This table covers mean nearest-neighbour distance and surface energy for 12 films with (0001) faces. The numbers come from calculations. They were run in MACE with MACE-MPA-0.

```
crystal       crystal structure    film  mean nearest-neighbour distance (Å)  surface energy (J/m²)
Y(0001)                     hcp   8.4 Å                                3.632                 −0.906
Mg3Cd(0001)            P6_3/mmc   5.1 Å                                3.147                  0.547
Ge3N4(0001)              P6_3/m   6.2 Å                                1.794                  1.680
SiO2(0001)               P3_221   5.5 Å                                1.584                  2.196
Sm(0001)                    hcp   8.9 Å                                3.536                  0.782
Ag(0001)               P6_3/mmc   4.8 Å                                2.941                  0.693
MoPb2(0001)              P6_222  12.6 Å                                2.904                  0.439
Rh3Si2(0001)              P-3m1  15.1 Å                                2.400                  1.846
MgO(0001)              P6_3/mmc   6.3 Å                                2.018                  0.791
Cu3Sn(0001)            P6_3/mmc   4.2 Å                                2.616                  0.775
Mg3Au(0001)            P6_3/mmc   8.5 Å                                2.785                  0.786
GeO2(0001)               P3_221   5.7 Å                                1.713                  1.522
```

Y(0001) has the largest mean nearest-neighbour distance in the table, at 3.632 Å. SiO2(0001) has the smallest, at 1.584 Å. There is an inverse trend here. Where the mean nearest-neighbour distance is larger, the surface energy is mostly lower. Sm(0001) and MoPb2(0001) break this trend. Sm(0001) has the larger mean nearest-neighbour distance of the two, 3.536 Å against 2.904 Å. Yet its surface energy is higher: 0.782 J/m² against 0.439 J/m². The same kind of exception appears with Rh3Si2(0001) and GeO2(0001). Rh3Si2(0001) has the larger mean nearest-neighbour distance of the two. It has 2.400 Å, and GeO2(0001) has 1.713 Å. The surface energy of Rh3Si2(0001) is nonetheless higher. Rh3Si2(0001) has 1.846 J/m², and GeO2(0001) has 1.522 J/m².